We calculated the volume per atom, elastic constant C11 and shear modulus of 12 crystals of space group P-43m with PBEsol, using VASP, and collected the results in this table.

```
crystal   volume per atom (Å³)  C11 (GPa)  shear modulus (GPa)
Cd3HgTe4                  34.3      52.55                   14
LiAlF4                    11.8      55.18                   16
Mg3Ag2S4                  21.8      78.02                   17
Si3Bi4                    30.5      61.27                   18
In4BiP3                   28.2      78.53                   25
Sn3P4                     24.2      69.54                   29
Ga4Sb3P                   26.3      90.37                   34
Ga4As3N                   19.4     125.95                   44
YGa3N4                    12.9     209.33                   56
Mg4SnN4                   13.1     226.73                   79
Ge3C5                     10.1     406.05                  183
SnC7                       8.0     526.89                  206
```

There is a general tendency here: the elastic constant C11 is mostly higher where the shear modulus is higher. Si3Bi4 doesn't follow this tendency: its shear modulus is higher than that of Mg3Ag2S4 (18 GPa against 17 GPa), yet its elastic constant C11 is lower (61.27 GPa against 78.02 GPa).